For 11 crystals that contain indium, the formation energy and volume per atom were determined by calculation. The method was PBE and the code was GPAW. Unlike the other columns, the mean atomic mass is determined by the formula and not by calculation.

<table>
<tr><th>crystal</th><th>formation energy (eV/atom)</th><th>volume per atom (Å³)</th><th>mean atomic mass (u)</th></tr>
<tr><td>Al2Ga2InSbAs4 (Cm)</td><td>-0.32</td><td>26.01</td><td>72.97</td></tr>
<tr><td>AlIn3SbP3 (Amm2)</td><td>-0.02</td><td>27.08</td><td>73.27</td></tr>
<tr><td>InSb2P3 (P-6m2)</td><td>0.19</td><td>27.00</td><td>75.21</td></tr>
<tr><td>InTlCu2Se2S2 (P-4)</td><td>-0.35</td><td>24.20</td><td>83.54</td></tr>
<tr><td>InCu2Ag (P3m1)</td><td>0.05</td><td>16.04</td><td>87.45</td></tr>
<tr><td>Al2In4Sb3As3 (Cm)</td><td>-0.20</td><td>30.50</td><td>91.94</td></tr>
<tr><td>In3Ni2 (P-3m1)</td><td>-0.18</td><td>18.14</td><td>92.37</td></tr>
<tr><td>InSe (I4/mcm)</td><td>-0.45</td><td>28.89</td><td>96.90</td></tr>
<tr><td>Sr2LuIn (Heusler)</td><td>0.00</td><td>35.86</td><td>116.26</td></tr>
<tr><td>Hf2InC (P6_3/mmc)</td><td>-0.74</td><td>17.84</td><td>120.95</td></tr>
<tr><td>In2Cu2Au3SnBi (P3m1)</td><td>-0.05</td><td>22.97</td><td>141.70</td></tr>
</table>

For the crystals listed, knowledge of the mean atomic mass gives little indication of the volume per atom. Comparing Al2In4Sb3As3 with In3Ni2, the mean atomic mass is almost unchanged (91.94 u and 92.37 u), yet the volume per atom separates them clearly, with 30.50 Å³ and 18.14 Å³.

As is usual for PBE, the computed volumes are slightly too large and the densities correspondingly slightly too low.